The following table gives the minimum direct gap and volume per atom of 8 crystals that contain germanium. Every value in it was calculated with rVV10 in VASP.

```
crystal,structure,minimum direct gap (eV),volume per atom (Å³)
Hf2SiGeO8,I-4m2,4.4,11.523
GeSnO2,Pmn2_1,2.0,18.635
Lu2Ge2O5,P-3m1,1.0,14.408
Y2Ge2O5,P-3m1,1.0,15.059
Sc2Ge2Te5,P-3m1,0.9,29.900
GeTe,Pnma,0.7,29.166
InGeSb3S7,P3m1,0.5,24.041
GeBiSbS4,R3m,0.3,24.829
```

At one end of the range in minimum direct gap stands Hf2SiGeO8 with 4.4 eV, at the other GeBiSbS4 with 0.3 eV. Where the volume per atom is larger, the minimum direct gap is mostly smaller. I would point to Sc2Ge2Te5 and InGeSb3S7 as a case that goes against this. Although Sc2Ge2Te5 has the larger volume per atom (29.900 Å³, compared with 24.041 Å³), its minimum direct gap (0.9 eV) is larger than that of InGeSb3S7 (0.5 eV). Among the 4 crystals that contain oxygen, the minimum direct gap averages 2.1 eV. Among the others it averages 0.6 eV.